# Calculated mean nearest-neighbour distance and surface energy of films with (0001) faces

The mean nearest-neighbour distance and surface energy shown here for 11 films with (0001) faces are calculated values. UPET was used, with PET-MAD-S 1.6 as the method.

| crystal | crystal structure | film | mean nearest-neighbour distance (Å) | surface energy (J/m²) |
|---|---|---|---|---|
| Te(0001) | P3_221 | 4.0 Å | 2.57 | 0.342 |
| VSi2(0001) | P6_222 | 4.2 Å | 2.43 | 2.308 |
| HfSn2(0001) | P6_222 | 10.1 Å | 2.97 | 1.308 |
| Y2O3(0001) | R-3c | 7.6 Å | 2.16 | 1.606 |
| Lu(0001) | hcp | 8.0 Å | 3.36 | 1.256 |
| LuAl3(0001) | P6_3/mmc | 6.9 Å | 2.82 | 1.291 |
| Ga2O3(0001) | R-3c | 6.8 Å | 1.86 | 1.135 |
| Li3Bi(0001) | P6_3/mmc | 17.0 Å | 2.75 | 0.394 |
| SnO2(0001) | P3_121 | 8.3 Å | 1.95 | 0.568 |
| Mg(0001) | hcp | 15.5 Å | 3.19 | 0.641 |
| NbSi2(0001) | P6_222 | 8.8 Å | 2.56 | 2.251 |

Among the listed crystals, the mean nearest-neighbour distance is largest for Lu(0001), at 3.36 Å, and smallest for Ga2O3(0001), at 1.86 Å. The mean nearest-neighbour distance cannot be told from the surface energy here, since no clear relation between the two is found.